The table below lists the maximum zone-centre phonon frequency without LO shift, minimum optical phonon frequency and mean nearest-neighbour distance of 11 crystals that contain magnesium, as calculated with PBEsol in the unnamed code. Unlike the other columns, the mean atomic mass was not calculated but derived from the formula.

```
crystal	structure	max. phonon at Γ, no LO shift (cm⁻¹)	min. optical phonon at Γ (cm⁻¹)	mean nearest-neighbour distance (Å)	mean atomic mass (u)
MgCuH3F	Amm2	1429.51	99.8	1.76	18
MgO	P4_2/mnm	602.90	103.2	1.96	20
La2MgHfO6	R-3	706.88	-59.5	2.12	58
MgBe3SeS3	R3m	620.30	54.5	2.16	28
Mg2ZnCdO4	P4/mmm	548.71	110.0	2.20	36
LaMg2NbO6	Fm-3m	872.07	-296.7	2.20	38
MgZr2BrN3	P4/mmm	664.80	42.3	2.24	47
Mg2ZnCdS4	P4/mmm	296.45	-34.0	2.61	44
MgCd4Te3Se2	R3m	297.24	21.5	2.69	101
Mg2Si	antifluorite	280.61	259.1	2.74	26
MgTaPt2	P4/mmm	292.97	90.5	2.78	149
```

Of the crystals listed, MgCuH3F has the highest maximum zone-centre phonon frequency without LO shift, at 1429.51 cm⁻¹, and Mg2Si the lowest, at 280.61 cm⁻¹. As a rule, the crystals with the larger mean nearest-neighbour distance are those with the lower maximum zone-centre phonon frequency without LO shift. LaMg2NbO6 and MgO run against this tendency. Although LaMg2NbO6 has the larger mean nearest-neighbour distance (2.20 Å, compared with 1.96 Å for MgO), its maximum zone-centre phonon frequency without LO shift of 872.07 cm⁻¹ is higher than the 602.90 cm⁻¹ of MgO. The 3 crystals that contain cadmium have a mean maximum zone-centre phonon frequency without LO shift of 380.80 cm⁻¹, the others one of 683.75 cm⁻¹. The phonon frequencies are tabulated with imaginary values written as negative numbers. Any such value indicates that the structure is not stable in its present form.